### Calculated band gap and mean nearest-neighbour distance of crystals of space group P3m1

Each of the 14 crystals of space group P3m1 in the table has its band gap and mean nearest-neighbour distance from a calculation with RPBE, run in GPAW 26.7.0.

```
crystal    band gap (eV)  mean nearest-neighbour distance (Å)
SiGe3              0.000                                 2.47
TiInAs2            0.000                                 2.58
Al5InP6            1.281                                 2.41
InAg2Au            0.000                                 2.97
GaInAs2            0.000                                 2.57
TiSiC2             1.118                                 1.94
SiPb3              0.000                                 2.83
GaAlN2             2.498                                 1.94
Si5Pb              0.000                                 2.43
AuPd3SnBi          0.000                                 2.84
Ag2AuSb            0.000                                 2.97
YInN2              0.636                                 2.22
Al2InSb3           0.400                                 2.74
Y2GaN3             0.858                                 2.15
```

Crystals with a larger band gap mostly have a smaller mean nearest-neighbour distance. Compare Al2InSb3 with Si5Pb: a larger band gap for Al2InSb3 (0.400 eV against 0.000 eV) comes with a larger mean nearest-neighbour distance (2.74 Å against 2.43 Å). Al5InP6 and Y2GaN3 also break the trend. The band gap of Al5InP6 is larger (1.281 eV vs. 0.858 eV), but its mean nearest-neighbour distance is larger (2.41 Å vs. 2.15 Å).

RPBE usually underestimates band gaps compared with measurement.